The following table gives the lattice parameter a, linear thermal expansion coefficient at 300 K, heat capacity at 300 K and Young's modulus for 9 crystals with the rock-salt structure. The values are results of PET-OMAD-S calculations run in UPET.

<table>
<tr><th>crystal</th><th>a (Å)</th><th>linear thermal expansion at 300 K (×10⁻⁶/K)</th><th>isobaric heat capacity at 300 K (J/(K·mol of atoms))</th><th>Young's modulus (GPa)</th></tr>
<tr><td>CsBr</td><td>7.19</td><td>40</td><td>26</td><td>14.4</td></tr>
<tr><td>NaBr</td><td>5.93</td><td>41</td><td>26</td><td>30.8</td></tr>
<tr><td>MgTe</td><td>5.90</td><td>14</td><td>24</td><td>77.4</td></tr>
<tr><td>BaS</td><td>6.35</td><td>13</td><td>24</td><td>60.7</td></tr>
<tr><td>MgSe</td><td>5.45</td><td>20</td><td>24</td><td>103.8</td></tr>
<tr><td>YAs</td><td>5.75</td><td>9</td><td>24</td><td>124.7</td></tr>
<tr><td>MgS</td><td>5.18</td><td>20</td><td>23</td><td>129.7</td></tr>
<tr><td>YP</td><td>5.60</td><td>11</td><td>23</td><td>142.9</td></tr>
<tr><td>MgO</td><td>4.22</td><td>11</td><td>19</td><td>302.3</td></tr>
</table>

The crystals MgO and CsBr mark the two ends of the range in Young's modulus, with 302.3 GPa and 14.4 GPa, respectively. In general, the heat capacity at 300 K is lower where the Young's modulus is higher. Averaged over the 4 crystals that contain magnesium, the Young's modulus is 153.3 GPa. The average for the other crystals is 74.7 GPa.